**Computed change in volume per atom, density of states near the Fermi level and substitution energy, bismuth-doped crystals**

Below are calculated values of change in volume per atom, density of states near the Fermi level and substitution energy for 13 bismuth-doped crystals. All calculations used r2SCAN in VASP.

```
crystal	crystal structure	defect	change in volume (%)	DOS within 0.4 eV of the Fermi level (states/eV per atom)	substitution energy (eV)
SiSnC2	R3m	Bi-doped, cell of 28 atoms	0.746	0.116	2.15
WSi2	I4/mmm	Bi-doped, cell of 48 atoms	2.140	0.116	4.63
Si5GeSn2	R3m	Bi-doped, cell of 32 atoms	2.541	0.127	1.11
SrAg4Sb2	R-3m	Bi-doped, cell of 28 atoms	0.586	0.131	0.44
HfC	rock salt	Bi-doped, cell of 32 atoms	1.983	0.195	8.47
Ta3WN4	P-6m2	Bi-doped, cell of 32 atoms	3.004	0.239	6.90
ZrN	NiAs type	Bi-doped, cell of 36 atoms	1.976	0.264	6.97
TaWN2	Pmm2	Bi-doped, cell of 24 atoms	4.068	0.330	6.38
In	I4/mmm	Bi-doped, cell of 32 atoms	0.843	0.396	0.23
BaLaAuSi3	Amm2	Bi-doped, cell of 24 atoms	3.407	0.429	0.14
Ti2NbN3	I4/mmm	Bi-doped, cell of 30 atoms	4.365	0.431	7.55
Pd2Si	antifluorite	Bi-doped, cell of 24 atoms	4.943	0.499	2.36
IrRuO4	P-42_1m	Bi-doped, cell of 24 atoms	4.535	0.503	1.74
```

The change in volume per atom ranges from 0.586 % for Bi-doped SrAg4Sb2 to 4.943 % for Bi-doped Pd2Si. Crystals with a higher density of states near the Fermi level mostly have a larger change in volume per atom as well. Compare Bi-doped In and Bi-doped Si5GeSn2. The density of states near the Fermi level is 0.396 states/eV per atom for Bi-doped In and 0.127 states/eV per atom for Bi-doped Si5GeSn2, and the change in volume per atom is 0.843 % for Bi-doped In and 2.541 % for Bi-doped Si5GeSn2. The crystal with the higher density of states near the Fermi level thus has the smaller change in volume per atom, against the tendency. All defects are neutral, and defect energies refer to atoms exchanged with the pure elements.